Table: shear modulus, elastic constant C44, elastic constant C12 and Debye temperature of crystals of space group P3m1 that contain selenium

The table below lists the shear modulus, elastic constant C44, elastic constant C12 and Debye temperature of 9 crystals of space group P3m1 that contain selenium, all calculated with Stillinger-Weber in LAMMPS.

| crystal | shear modulus (GPa) | C44 (GPa) | C12 (GPa) | elastic Debye temperature (K) |
|---|---|---|---|---|
| Cd2TeSe | 24.31 | 22.5 | 32 | 216 |
| Cd6TeSe5 | 28.13 | 26.4 | 33 | 239 |
| Cd3HgTe2Se2 | 22.25 | 20.3 | 33 | 197 |
| Cd6TeSe4S | 29.27 | 27.6 | 33 | 248 |
| Cd8TeSe4S3 | 32.59 | 30.3 | 34 | 268 |
| Cd2SeS | 35.89 | 33.3 | 34 | 289 |
| Cd7HgSe8 | 29.44 | 26.9 | 35 | 241 |
| ZnCd2HgSe4 | 26.72 | 22.5 | 40 | 229 |
| Zn5CdTe3Se3 | 27.98 | 24.1 | 54 | 251 |

Of the crystals in the table, Cd2SeS had the highest Debye temperature (289 K) and Cd3HgTe2Se2 the lowest Debye temperature (197 K). Crystals with a higher elastic constant C44 mostly had a higher Debye temperature as well. One case ran the other way: Cd7HgSe8, with the higher elastic constant C44 (26.9 GPa against 24.1 GPa for Zn5CdTe3Se3), had a Debye temperature of 241 K, lower than the 251 K of Zn5CdTe3Se3. Averaged over the 3 crystals that contain sulfur, the Debye temperature was 268 K, against 229 K for the rest.

These calculations did not show whether all of these crystals can be made. Some of them exist only on paper.